Fermi velocity and lattice parameter c computed for crystals of space group R3m that contain nitrogen

The table lists the Fermi velocity and lattice parameter c of 10 crystals of space group R3m that contain nitrogen, as calculated with HSE06 in the unnamed code.

```
crystal  mean Fermi velocity (×10⁵ m/s)   c (Å)
TaMoCN                              7.3  15.349
HfTaCN                              8.8  15.627
TiTaCN                              7.9  15.102
TaNbCN                              9.8  15.421
ZrNbCN                              7.6  15.707
HfTiCN                              8.3  15.312
TiVCN                               5.7  14.491
ZrHfCN                              9.9  15.970
ZrTiCN                              8.3  15.395
ZrTaCN                              8.7  15.718
```

Among the crystals listed, the Fermi velocity is highest for ZrHfCN at 9.9 ×10⁵ m/s and lowest for TiVCN at 5.7 ×10⁵ m/s. Crystals with a larger lattice parameter c tend to have a higher Fermi velocity as well. An exception is ZrNbCN: its lattice parameter c is larger than that of HfTiCN (15.707 Å against 15.312 Å), yet its Fermi velocity is lower (7.6 ×10⁵ m/s against 8.3 ×10⁵ m/s). In addition, TaMoCN deviates from the tendency when compared with TiTaCN. Its lattice parameter c is larger (15.349 Å compared with 15.102 Å), whereas its Fermi velocity is lower than that of TiTaCN (7.3 ×10⁵ m/s compared with 7.9 ×10⁵ m/s).

Calculations of this kind do not establish that every crystal listed can be synthesised, and some are known only as hypothetical structures.